Below you will find band gap and mean nearest-neighbour distance of 8 crystals of space group P-6m2 that contain aluminium. The numbers come from PBE+D3 calculations run in CP2K 2026.2.

| crystal | band gap (eV) | mean nearest-neighbour distance (Å) |
|---|---|---|
| Al2AgSn2Sb | 0.000 | 2.90 |
| MgAl7 | 0.000 | 2.83 |
| AlGaIn2Se6 | 0.000 | 2.59 |
| AlGaIn2S6 | 0.174 | 2.45 |
| AlBAs2 | 0.000 | 2.20 |
| AlGaIn2O6 | 1.580 | 1.98 |
| AlBAsN | 0.626 | 1.88 |
| AlB7N8 | 2.657 | 1.51 |

In AlGaIn2O6 1.580 eV, AlGaIn2S6 0.174 eV, AlGaIn2Se6 0.000 eV, where only one element changes down a group, the band gap decreases step by step. Sorting by mean nearest-neighbour distance mostly sorts by band gap in reverse: crystals with a larger mean nearest-neighbour distance generally show a smaller band gap. AlGaIn2S6 goes against this: its mean nearest-neighbour distance is larger than that of AlBAs2 (2.45 Å against 2.20 Å), yet its band gap is larger (0.174 eV against 0.000 eV).